### Crystals that contain tin: formation energy and density

For 15 crystals that contain tin, the formation energy and density given below were calculated with PBEsol using the unnamed code.

| crystal | structure | formation energy (eV/atom) | density (g/cm³) |
|---|---|---|---|
| SnC | I-4m2 | 1.2366 | 6.60 |
| Ag2AuSn | P3m1 | 0.0517 | 11.72 |
| SiSn5N8 | Pm | 0.0504 | 5.74 |
| Si2Ge3Sn | Imm2 | 0.0428 | 4.65 |
| GaCu2Ag4Sn | Amm2 | 0.0165 | 9.74 |
| CuAg2Sn3 | R-3c | 0.0013 | 8.32 |
| Zn2Sn2AsP3 | C2 | -0.1774 | 4.85 |
| CdAg2SnTe3S | Cc | -0.1913 | 5.92 |
| GeSn2Te3Se | Cm | -0.1928 | 6.28 |
| NiCuAu2Sn4 | C2/m | -0.2188 | 10.43 |
| InNi3Sn2 | P6/mmm | -0.2977 | 8.71 |
| SnSe2 | Fd-3m | -0.3437 | 5.79 |
| Sn4Se3S5 | R3m | -0.4042 | 4.95 |
| CdCu2SnS4 | I-42m | -0.4476 | 4.88 |
| ZrGe2SnO8 | P-1 | -2.0559 | 6.66 |

No consistent connection between density and formation energy appears in the table.